### Screening of crystals that contain zirconium by volume per atom and Young's modulus

Here are 18 crystals that contain zirconium with their volume per atom and Young's modulus. Every value was computed with PBE, and the runs were done in the unnamed plane-wave code.

```
crystal        structure  volume per atom (Å³)  Young's modulus (GPa)
ZrZnF6             Fm-3m                  16.9                   77.7
Ba4Zr2SnPbO12     I4/mmm                  15.2                  204.8
Zr6CN3                R3                  14.7                  272.2
ZrNiRuSi2          I-4m2                  14.7                  240.4
NaYZr2O6           Fm-3m                  14.0                  201.7
ZrO2            P4_2/mnm                  13.1                  239.8
NaLaZrTiO6          P2/m                  12.9                  235.5
Zr4C3N             Pm-3m                  12.8                  417.4
Zr4CN3             Pm-3m                  12.4                  387.0
ZrN            rock salt                  12.1                  377.3
Zr3HfNb2C3N3        P31m                  12.0                  371.3
ZrHfN2              C2/m                  11.9                  375.4
ZrHfN2            P4/nmm                  11.9                  383.1
ZrNbCN              P3m1                  11.7                  374.6
ZrTaN2             P-3m1                  11.7                  438.6
ZrTa3C4           P2_1/m                  11.6                  494.4
ZrHfSiGeO8          Pmmm                  11.1                  258.5
ZrTi2N3             Immm                  10.5                  400.0
```

ZrZnF6 stands out with the largest volume per atom in the table (16.9 Å³), and ZrTi2N3 has the smallest volume per atom (10.5 Å³). The volume per atom and the Young's modulus pull in opposite directions. A larger volume per atom usually means a lower Young's modulus. An exception to this trend shows up with Zr4C3N and ZrHfSiGeO8. Although Zr4C3N has the larger volume per atom of the two (12.8 Å³ against 11.1 Å³), its Young's modulus is higher, at 417.4 GPa against 258.5 GPa. Take NaLaZrTiO6 and Zr4C3N. Their volume per atom is almost the same, 12.9 Å³ and 12.8 Å³, but the Young's modulus comes out clearly different, 235.5 GPa and 417.4 GPa. The 10 crystals that contain nitrogen have a mean volume per atom of 12.2 Å³, compared with 13.7 Å³ for the rest.